Table of density of states near the Fermi level and Fermi velocity, crystals of two elements

Calculations with WC in PySCF 2.15.1 gave density of states near the Fermi level and Fermi velocity for 12 crystals of two elements. The results are listed below. Before these calculations, the structures had been relaxed with PBEsol. The mean atomic mass comes from the formula, not from the calculations.

```
crystal   structure  DOS within 0.2 eV of the Fermi level (states/eV per atom)  mean Fermi velocity (×10⁵ m/s)  mean atomic mass (u)
LiAl3    Cu3Au type                                                      0.315                           11.74                  22.0
TaMo2        I4/mmm                                                      0.423                            8.11                 124.3
LiAu3    Cu3Au type                                                      0.292                            7.46                 149.5
MoP         WC type                                                      0.375                            6.44                  63.5
ZrC       rock salt                                                      0.152                            5.65                  51.6
HfRh3    Cu3Au type                                                      0.845                            4.42                 121.8
LaI       NiAs type                                                      0.408                            4.36                 132.9
TiCu         P4/mmm                                                      1.112                            4.13                  55.7
MoP       rock salt                                                      1.177                            3.99                  63.5
MoP        P6_3/mmc                                                      0.955                            3.97                  63.5
Ba2P           R-3m                                                      0.537                            3.55                 101.9
LiPd3    Cu3Au type                                                      0.856                            3.48                  81.5
```

A higher density of states near the Fermi level mostly goes with a lower Fermi velocity. TaMo2 and ZrC break the trend. The density of states near the Fermi level is higher for TaMo2 (0.423 states/eV per atom) than for ZrC (0.152 states/eV per atom). The Fermi velocity is higher for TaMo2 (8.11 ×10⁵ m/s) than for ZrC (5.65 ×10⁵ m/s). TiCu and Ba2P form a further exception. TiCu has the higher density of states near the Fermi level (1.112 states/eV per atom, with 0.537 states/eV per atom for Ba2P). Its Fermi velocity is nevertheless higher (4.13 ×10⁵ m/s, with 3.55 ×10⁵ m/s for Ba2P).